Data set: band gap, energy above the bulk and mean nearest-neighbour distance of single layers

This data set contains 16 single layers. For each, CP2K 2026.2 with LDA provides the calculated band gap, energy above the bulk and mean nearest-neighbour distance.

| crystal | band gap (eV) | energy above the bulk (J/m²) | mean nearest-neighbour distance (Å) |
|---|---|---|---|
| SnF4 | 4.11 | 0.519 | 1.93 |
| MoSO | 0.00 | 0.330 | 2.23 |
| TiIN | 0.00 | 0.151 | 2.25 |
| CrPSe4 | 0.00 | 0.205 | 2.26 |
| CrSBr | 0.36 | 0.159 | 2.38 |
| Ga4Se3S | 2.13 | 0.152 | 2.39 |
| Mo2SeS3 | 1.78 | 0.333 | 2.40 |
| AlBiS3 | 1.26 | 0.244 | 2.40 |
| CrBr3 | 1.44 | 0.145 | 2.46 |
| TiTeSe | 0.00 | 0.277 | 2.58 |
| TiVMo2Te8 | 0.00 | 0.377 | 2.70 |
| LaIO | 3.78 | 0.163 | 2.72 |
| MnBi2Te2S2 | 0.55 | 0.360 | 2.77 |
| MnBi2Te2Se2 | 0.49 | 0.291 | 2.83 |
| Bi2Sb2Te5Se | 0.77 | 0.300 | 2.94 |
| BiI3 | 2.46 | 0.145 | 3.06 |

The band gap varies without any clear dependence on the mean nearest-neighbour distance.